Table of mean nearest-neighbour distance and surface energy for films that contain oxygen

The table lists mean nearest-neighbour distance and surface energy for 8 films that contain oxygen. All values are calculated with SevenNet-0 in SevenNet 0.13.0.

| crystal | crystal structure | film | mean nearest-neighbour distance (Å) | surface energy (J/m²) |
|---|---|---|---|---|
| RuO2(100) | rutile | 4.5 Å | 1.9145 | 1.3 |
| Zn2SiO4(110) | I-42d | 12.4 Å | 1.7309 | 0.8 |
| CuO(101) | P4_2/mmc | 5.1 Å | 1.8554 | 0.5 |
| RbReO4(001) | I4_1/a | 6.5 Å | 1.9586 | 0.1 |
| CdO(001) | rock salt | 4.7 Å | 2.3734 | 0.5 |
| NaLuO2(001) | I4_1/amd | 10.1 Å | 2.2045 | 0.8 |
| TaNO(001) | P2_1/c | 10.2 Å | 1.9663 | 1.5 |
| MgO(10-10) | wurtzite | 14.3 Å | 1.9537 | 1.3 |

TaNO(001) has the highest surface energy (1.5 J/m²), and RbReO4(001) has the lowest surface energy (0.1 J/m²). In this table, surface energy does not follow mean nearest-neighbour distance in any clear way. The mean nearest-neighbour distance of RbReO4(001) (1.9586 Å) is close to that of TaNO(001) (1.9663 Å), while their surface energy differs clearly, 0.1 J/m² against 1.5 J/m².